# Table of aluminium vacancies with their maximum shift of a host atom, defect formation energy and outward shift of the neighbours

Calculations with PET-OMAD-S, run in UPET 0.3.1, provide the maximum shift of a host atom, defect formation energy and outward shift of the neighbours of the 10 aluminium vacancies in the table below.

| crystal | crystal structure | defect | max. shift of a host atom (Å) | defect formation energy (eV) | mean outward shift of neighbours (Å) |
|---|---|---|---|---|---|
| CaAl2InAs | P3m1 | Al vacancy (4-fold site), cell of 29 atoms | 0.59 | -0.39 | -0.38 |
| Al4Ga2As5P | P3m1 | Al vacancy (site 4 of 4), cell of 35 atoms | 0.24 | 3.88 | -0.22 |
| CaAlAs | P3m1 | Al vacancy, cell of 26 atoms | 0.66 | 0.12 | -0.19 |
| Al13Os4 | C2/m | Al vacancy (site 4 of 7), cell of 33 atoms | 0.50 | 0.62 | -0.11 |
| LaAlSi | I4_1md | Al vacancy, cell of 29 atoms | 0.12 | 0.50 | -0.06 |
| Al2PN | R-3m | Al vacancy, cell of 27 atoms | 0.75 | -0.85 | -0.06 |
| AlRu | CsCl type | Al vacancy, cell of 31 atoms | 0.05 | 4.54 | -0.05 |
| AlMoB | Cmcm | Al vacancy, cell of 29 atoms | 0.21 | 1.31 | -0.03 |
| AlTc2 | I4/mmm | Al vacancy, cell of 26 atoms | 0.05 | 3.30 | -0.01 |
| AlPt | CsCl type | Al vacancy, cell of 31 atoms | 0.09 | -0.42 | 0.06 |

The smallest outward shift of the neighbours belongs to the Al vacancy in CaAl2InAs (-0.38 Å), the largest outward shift of the neighbours to the Al vacancy in AlPt (0.06 Å). As a rule, the maximum shift of a host atom is smaller where the outward shift of the neighbours is larger. The Al vacancy in Al2PN runs against this tendency: its outward shift of the neighbours is larger than that of the Al vacancy in Al4Ga2As5P (-0.06 Å against -0.22 Å), yet its maximum shift of a host atom is larger (0.75 Å against 0.24 Å). If we average over the 3 crystals that contain arsenic, we obtain an outward shift of the neighbours of -0.26 Å. The remaining crystals give -0.04 Å.